### Table of work function and energy above the bulk for sheets that contain molybdenum

This table covers work function and energy above the bulk for 10 sheets that contain molybdenum. The numbers come from calculations. They were run in GPAW with PBE+D3(BJ).

| crystal | form | work function (eV) | energy above the bulk (J/m²) |
|---|---|---|---|
| Ta2ReMoS8 | single layer | 5.465 | 0.56 |
| HfMoS4 | 2 layers | 6.179 | 0.53 |
| ReMoSe4 | single layer | 4.324 | 0.59 |
| ZrMoS4 | 2 layers | 6.174 | 0.53 |
| TiMoSe4 | 2 layers | 5.562 | 0.59 |
| TaMoSe2S2 | single layer | 5.651 | 0.62 |
| TaWMoS6 | single layer | 5.764 | 0.59 |
| MoSnSe3S | 2 layers | 5.344 | 0.48 |
| ReMo2S6 | single layer | 4.265 | 0.57 |
| ReMoS4 | 3 layers | 4.449 | 0.59 |

TaMoSe2S2 has the highest energy above the bulk in the table, at 0.62 J/m². MoSnSe3S has the lowest, at 0.48 J/m². Sort the crystals by work function. The energy above the bulk then shows no clear order. 3 of the crystals contain tantalum. Their mean energy above the bulk is 0.59 J/m². For the others it is 0.55 J/m².